### Volume per atom and density, crystals that contain bromine

Table lists 7 crystals that contain bromine with volume per atom and density, calculated with PET-OMat-S in UPET. Note on mean atomic mass: derived from the formula only.

| crystal | structure | volume per atom (Å³) | density (g/cm³) | mean atomic mass (u) |
|---|---|---|---|---|
| Li5BrCl4 | I4/mmm | 17.9 | 2.38 | 26 |
| TiBrCl | half-Heusler | 22.8 | 3.96 | 54 |
| AgBr | rock salt | 24.9 | 6.27 | 94 |
| Ca3AsBr3 | Pm-3m | 30.3 | 3.40 | 62 |
| Cs2InAuBr6 | Fm-3m | 35.0 | 5.01 | 106 |
| RbHgBr3 | cubic perovskite | 36.0 | 4.85 | 105 |
| Cs2Pb2Br3Cl3 | P-4m2 | 40.6 | 4.20 | 103 |

The largest volume per atom belongs to Cs2Pb2Br3Cl3 (40.6 Å³) and the smallest to Li5BrCl4 (17.9 Å³). In most rows a higher mean atomic mass goes with a larger volume per atom. Counterexample: mean atomic mass of Cs2InAuBr6 is higher than that of Cs2Pb2Br3Cl3 (106 u, 103 u), yet the volume per atom of Cs2InAuBr6 is smaller (35.0 Å³, 40.6 Å³).